Consider the following 13 crystals that contain germanium. Their mean nearest-neighbour distance and density were calculated using CP2K at the PBE level, and the results are given in the table. The mean atomic mass column is obtained from the formula alone, not from the computed results.

| crystal | structure | mean nearest-neighbour distance (Å) | mean atomic mass (u) | density (g/cm³) |
|---|---|---|---|---|
| NbSi5Ge3C3 | P3m1 | 2.1762 | 40.6 | 4.53 |
| Ti2GeO | Cmmm | 2.1763 | 46.1 | 5.18 |
| HfSiGe2 | P3m1 | 2.4905 | 88.0 | 5.74 |
| NiIr3Si2Ge2 | Fmm2 | 2.5026 | 104.6 | 12.26 |
| IrRuGe | P4/nmm | 2.5075 | 122.0 | 13.19 |
| SiGe2Sn | R-3m | 2.5299 | 73.0 | 4.65 |
| TaGe | P6_3/mmc | 2.5586 | 126.8 | 9.48 |
| Ru2Os2GeSn3 | P1 | 2.5893 | 126.4 | 12.07 |
| ZrTi2VSi2Ge2 | Pmmm | 2.6052 | 54.9 | 5.74 |
| TiNbGe4 | F222 | 2.6634 | 71.9 | 7.22 |
| Ge6Te3Se2S | C2 | 2.6732 | 84.0 | 5.44 |
| VW2Ge6 | C2/m | 2.6803 | 94.9 | 10.23 |
| Ge3SnSb4 | P-3m1 | 2.9598 | 103.0 | 6.42 |

No crystal in the table exceeds the density of IrRuGe, which is 13.19 g/cm³, and none falls below that of NbSi5Ge3C3, which is 4.53 g/cm³. As a general tendency, where the mean atomic mass is higher, the density is higher too. Compare TaGe with NiIr3Si2Ge2. The mean atomic mass of TaGe is higher (126.8 u against 104.6 u), while its density is lower (9.48 g/cm³ against 12.26 g/cm³). Density is the mean atomic mass divided by the volume per atom. The volume per atom is 22.2 Å³ for TaGe and 14.2 Å³ for NiIr3Si2Ge2, and this more than offsets the heavier atoms of TaGe, which is why it is the less dense. With mean atomic masses of 104.6 u and 103.0 u, NiIr3Si2Ge2 and Ge3SnSb4 are close in mean atomic mass. Their densities, however, are 12.26 g/cm³ and 6.42 g/cm³ respectively. As a rule, volumes from PBE come out a little larger than measured ones, which makes the densities slightly too low.